The table below collects the maximum atomic spin moment and maximum gap near the Fermi level of 6 point defects in crystals that contain nitrogen, all of which were calculated with r2SCAN0 in VASP. Before these calculations were carried out, the crystal structures had been relaxed with a different method, r2SCAN.

```
crystal     crystal structure                                      defect  max. spin moment of an atom (μB)  max. gap near the Fermi level (eV)
Sc4AlInN6                C2/m            F interstitial, cell of 49 atoms                              0.53                               2.728
Li14P2N6O3                P-3                 N vacancy, cell of 24 atoms                              0.07                               2.115
Zn4Si3GeN8                 P1  Zn vacancy (site 1 of 4), cell of 31 atoms                              0.58                               2.555
ScAl2InN4                P3m1  Al vacancy (site 2 of 2), cell of 31 atoms                              0.60                               2.621
BN                zinc blende                  Hg-doped, cell of 54 atoms                              0.15                               4.165
Mg2SiGeN4                  Pc                                     12.5% S                              0.14                               3.039
```

The largest maximum atomic spin moment in the table is found for the Al vacancy in ScAl2InN4, namely 0.60 μB, and the smallest for the N vacancy in Li14P2N6O3, namely 0.07 μB. The maximum gap near the Fermi level offers little guidance as to the maximum atomic spin moment here, since the two show no clear connection across the table.